Here we look at 11 crystals that contain arsenic. For each one, PET-OMAD-S calculations in UPET gave the volume per atom, minimum optical phonon frequency and elastic constant C13 shown in the table.

| crystal | structure | volume per atom (Å³) | min. optical phonon at Γ (cm⁻¹) | C13 (GPa) |
|---|---|---|---|---|
| Al4SbAs2P | P-42m | 23.7 | 77.35 | 50.4 |
| Ga4In3As7 | R3m | 25.1 | 26.50 | 31.0 |
| SrAg4SbAs | R3m | 21.2 | 50.26 | 33.3 |
| YCuAsP | P4/nmm | 17.2 | 66.28 | 58.8 |
| KZnAs | P6_3/mmc | 25.8 | 46.08 | 12.3 |
| Ga4InAs5 | R3m | 23.8 | 34.66 | 31.5 |
| Ga2In2AsN3 | R3m | 16.0 | 47.67 | 69.2 |
| Ga2In4Sb5As | P3m1 | 31.5 | 23.45 | 25.1 |
| Mg2AsI | P3m1 | 31.2 | 44.04 | 13.2 |
| SrCd2AsP | P4mm | 27.1 | 60.39 | 28.9 |
| AlIn2As3 | P3m1 | 26.4 | 38.00 | 32.1 |

- Compare the elastic constant C13 and volume per atom columns: a higher elastic constant C13 tends to go with a smaller volume per atom.
- Not every pair follows this. For Ga2In4Sb5As and KZnAs the elastic constant C13 is 25.1 GPa and 12.3 GPa, and the volume per atom is 31.5 Å³ and 25.8 Å³, so Ga2In4Sb5As has the higher elastic constant C13 but the larger volume per atom.
- The highest elastic constant C13 in the table belongs to Ga2In2AsN3 (69.2 GPa), the lowest to KZnAs (12.3 GPa).